# Ionisation energy and band gap, computed for films with (001) faces that contain hydrogen

The following table gives ionisation energy and band gap for 9 films with (001) faces that contain hydrogen, as calculated by GPAW at the PBEsol level.

| crystal | crystal structure | film | ionisation energy (eV) | band gap (eV) |
|---|---|---|---|---|
| Li4PH(001) | I4_1/a | 6.0 Å | 3.438 | 1.5 |
| RbH(001) | rock salt | 11.9 Å | 3.450 | 2.8 |
| Rb2CaH4(001) | I4/mmm | 21.9 Å | 4.025 | 3.0 |
| NaH(001) | rock salt | 12.0 Å | 4.139 | 3.3 |
| SrH2(001) | Pnma | 7.2 Å | 4.327 | 2.9 |
| Rb2CaH3Br(001) | – | 15 Å, Br at the surface | 5.795 | 3.4 |
| NaBH4(001) | P4_2/nmc | 5.8 Å | 6.737 | 5.8 |
| AlHO2(001) | Pa-3 | 9.5 Å | 7.002 | 4.3 |
| NaAsHF5(001) | – | 8 Å, H at the surface | 8.132 | 5.6 |

The largest value of band gap belongs to NaBH4(001) (5.8 eV), the smallest to Li4PH(001) (1.5 eV). The data show a general tendency for ionisation energy to increase as band gap increases.

Rb2CaH4(001) departs from the tendency relative to SrH2(001): band gap 3.0 eV against 2.9 eV, ionisation energy 4.025 eV against 4.327 eV. Its ionisation energy is thus lower although its band gap is larger. For the 3 entries that contain sodium, the mean band gap is 4.9 eV. It is 3.0 eV for all other entries.